**Results for titanium vacancies: density of states near the Fermi level and outward shift of the neighbours**

This table covers 9 titanium vacancies. Their density of states near the Fermi level and outward shift of the neighbours come from PBEsol calculations run in VASP.

```
crystal  crystal structure                                      defect  DOS within 0.4 eV of the Fermi level (states/eV per atom)  mean outward shift of neighbours (Å)
TiSi                  Cmmm                Ti vacancy, cell of 31 atoms                                                      0.644                                 -0.06
TiCrC2                R-3m                Ti vacancy, cell of 27 atoms                                                      0.490                                 -0.02
HfTiC2                R-3m                Ti vacancy, cell of 27 atoms                                                      0.279                                  0.10
ZrTiSi2             Pmc2_1                Ti vacancy, cell of 31 atoms                                                      0.442                                 -0.03
Ti4CN3               Pm-3m  Ti vacancy (next to 6 N), cell of 31 atoms                                                      0.322                                  0.06
Ti5Ge3            P6_3/mcm  Ti vacancy (8-fold site), cell of 31 atoms                                                      0.773                                 -0.06
TiMo3N4              P-6m2                Ti vacancy, cell of 31 atoms                                                      0.413                                  0.07
ZrTiN2              P4/mmm                Ti vacancy, cell of 31 atoms                                                      0.397                                  0.12
TiTa2C3             I4/mmm                Ti vacancy, cell of 29 atoms                                                      0.261                                  0.06
```

The density of states near the Fermi level ranges from 0.261 states/eV per atom for the Ti vacancy in TiTa2C3 to 0.773 states/eV per atom for the Ti vacancy in Ti5Ge3. Where the density of states near the Fermi level is higher, the outward shift of the neighbours is usually smaller. Compare the Ti vacancy in ZrTiN2 with the Ti vacancy in TiTa2C3: the density of states near the Fermi level is 0.397 states/eV per atom against 0.261 states/eV per atom, while the outward shift of the neighbours is 0.12 Å against 0.06 Å, so the Ti vacancy in ZrTiN2 has the larger outward shift of the neighbours despite the higher density of states near the Fermi level. Split by whether they contain carbon, the crystals differ in mean density of states near the Fermi level: 0.338 states/eV per atom for those 4, 0.534 states/eV per atom for the others.